## Table of volumes per atom for crystals that contain antimony

We calculate the volumes per atom of 6 crystals that contain antimony. We use HSE06 and run the calculations in VASP 6.6.1. The table below shows the results. The column of mean atomic mass needs no calculation. The formula determines it.

```
crystal,mean atomic mass (u),volume per atom (Å³)
Ga3SbAs2 (Imm2),80.13,24.67
In2BiSb (P-4m2),140.09,36.88
SbAs (R3m),98.34,25.81
GaSb (zinc blende),95.74,28.62
Mg3BiSb (Cm),80.73,26.66
InSb (rock salt),118.29,28.16
```

The volume per atom of In2BiSb is 36.88 Å³. This is the largest value here. The smallest value belongs to Ga3SbAs2, at 24.67 Å³. As a rule, a larger volume per atom comes with a higher mean atomic mass. The rule is a tendency, not a law. An exception is GaSb against SbAs. Its volume per atom is larger (28.62 Å³ against 25.81 Å³), yet its mean atomic mass is lower (95.74 u against 98.34 u).